Calculations with r2SCAN in the unnamed code gave the density and minimum direct gap of 13 crystals of space group Amm2, which are collected in the table below.

| crystal | density (g/cm³) | minimum direct gap (eV) |
|---|---|---|
| Si5Ge | 2.87 | 0.76 |
| SnP2H5CI3 | 3.06 | 1.61 |
| Al2In2AsP3 | 3.98 | 1.88 |
| Ga4As3P | 5.02 | 1.23 |
| In4As3P | 5.34 | 0.28 |
| MgZn7O8 | 5.37 | 1.40 |
| In4SiSnO10 | 6.04 | 2.17 |
| KScHf2O6 | 6.47 | 4.19 |
| SrTi2PbO6 | 6.59 | 2.96 |
| SrHf2SnO6 | 7.73 | 3.83 |
| Zr2TiPb3O9 | 7.90 | 3.22 |
| ScPb2SbO6 | 8.30 | 1.74 |
| Hf3TiO8 | 9.10 | 3.32 |

On the whole, where the minimum direct gap was larger, the density was higher too. This tendency did not hold for KScHf2O6 and ScPb2SbO6. Although KScHf2O6 had the larger minimum direct gap (4.19 eV against 1.74 eV), its density of 6.47 g/cm³ was lower than the 8.30 g/cm³ of ScPb2SbO6. Of the crystals in the table, Hf3TiO8 had the highest density, at 9.10 g/cm³, and Si5Ge the lowest, at 2.87 g/cm³. Averaged over the 8 crystals that contain oxygen, the density was 7.19 g/cm³, and over the remaining ones 4.05 g/cm³.